Maximum atomic spin moment, distance to the site's neighbours, change in volume per atom and maximum gap near the Fermi level of point defects in crystals that contain zinc

The table lists the maximum atomic spin moment, distance to the site's neighbours, change in volume per atom and maximum gap near the Fermi level of 6 point defects in crystals that contain zinc, calculated with PBE in VASP.

<table>
<tr><th>crystal</th><th>crystal structure</th><th>defect</th><th>max. spin moment of an atom (μB)</th><th>mean distance to neighbours (Å)</th><th>change in volume (%)</th><th>max. gap near the Fermi level (eV)</th></tr>
<tr><td>Ba2ZnMoO6</td><td>Fm-3m</td><td>N-doped, cell of 40 atoms</td><td>0.26</td><td>1.9277</td><td>0.5</td><td>1.7</td></tr>
<tr><td>MgZnO2</td><td>Cm</td><td>8.33% N</td><td>0.49</td><td>2.0324</td><td>0.8</td><td>1.1</td></tr>
<tr><td>ZnSnO3</td><td>R-3</td><td>12.5% Cu</td><td>0.62</td><td>2.0797</td><td>-0.2</td><td>0.6</td></tr>
<tr><td>Mg5Zn2O7</td><td>C2/m</td><td>20% Cu</td><td>0.59</td><td>2.1710</td><td>0.7</td><td>1.3</td></tr>
<tr><td>MgZnGe2O6</td><td>R3</td><td>Ag-doped, cell of 40 atoms</td><td>0.43</td><td>2.2645</td><td>2.3</td><td>1.4</td></tr>
<tr><td>ZnS</td><td>wurtzite</td><td>12.5% Fe</td><td>3.28</td><td>2.3329</td><td>-0.4</td><td>0.6</td></tr>
</table>

At 2.3 %, the change in volume per atom of Ag-doped MgZnGe2O6 is the largest in the set. ZnS with 12.5% Fe has the smallest, -0.4 %. The maximum atomic spin moment and the change in volume per atom mostly move in opposite directions across the table.

MgZnO2 with 8.33% N and N-doped Ba2ZnMoO6 go the other way. MgZnO2 with 8.33% N has the larger maximum atomic spin moment, 0.49 μB against 0.26 μB, and still its change in volume per atom is larger, 0.8 % against 0.5 %. The mean change in volume per atom is 1.3 % over the 3 crystals that contain magnesium and 0.0 % over the others.